Computed minimum direct gap and ionisation energy for a set of films that contain sulfur

The 16 films that contain sulfur considered here were each calculated with LDA, using SIESTA 5.4.2, and their minimum direct gap and ionisation energy are collected in the table. The geometries were taken from an earlier relaxation with PBEsol.

```
crystal             crystal structure    film  minimum direct gap (eV)  ionisation energy (eV)
LiGaS2(11-20)                    P3m1   3.8 Å                     3.21                   6.644
Zn4CdS5(11-20)                    R3m   7.7 Å                     2.55                   6.395
Zn5Se2S3(11-20)                   R3m   3.9 Å                     3.30                   6.139
Zn2Cd3Se2S3(11-20)                R3m   6.1 Å                     1.95                   6.053
ZnHgS2(11-20)                    P3m1   5.9 Å                     2.10                   5.965
Ga2SeS(100)                    Pmn2_1   3.7 Å                     1.57                   5.874
Mg2TeS(11-20)                    P3m1   8.6 Å                     2.57                   5.866
InTlS2(11-20)                P6_3/mmc   3.8 Å                     1.89                   5.854
GaCuS2(11-20)                    P3m1   5.6 Å                     0.97                   5.609
AgBi2S3Cl(010)                 P2_1/m   4.0 Å                     1.47                   5.517
Mg5TeS4(100)                    I-4m2   6.2 Å                     1.85                   5.111
Mg2SeS(010)                      Pmmn  21.3 Å                     2.06                   5.044
Ge2TeS(010)                        Cm   4.0 Å                     0.97                   4.941
GeSnSeS(11-20)                    R3m   8.0 Å                     0.84                   4.879
Pb2SeS(110)                    P4/mmm  12.0 Å                     0.95                   4.659
Na3LiS4(11-20)                  P-6m2   4.3 Å                     1.61                   3.940
```

For most pairs of crystals in the table, the one with the higher ionisation energy also has the larger minimum direct gap. Ga2SeS(100) and Mg2SeS(010) go against this tendency. Ga2SeS(100) has the higher ionisation energy of the two (5.874 eV against 5.044 eV). Yet its minimum direct gap is smaller: 1.57 eV against 2.06 eV.

Crystals that contain zinc, 4 in number, show a mean minimum direct gap of 2.48 eV, while the others show 1.66 eV. For Zn5Se2S3(11-20) the ionisation energy is 6.139 eV, for Zn2Cd3Se2S3(11-20) it is 6.053 eV, practically the same. Their minimum direct gap, however, is 3.30 eV and 1.95 eV respectively. With a minimum direct gap of 3.30 eV, Zn5Se2S3(11-20) stands at the top of the set. GeSnSeS(11-20) stands at the bottom, with 0.84 eV.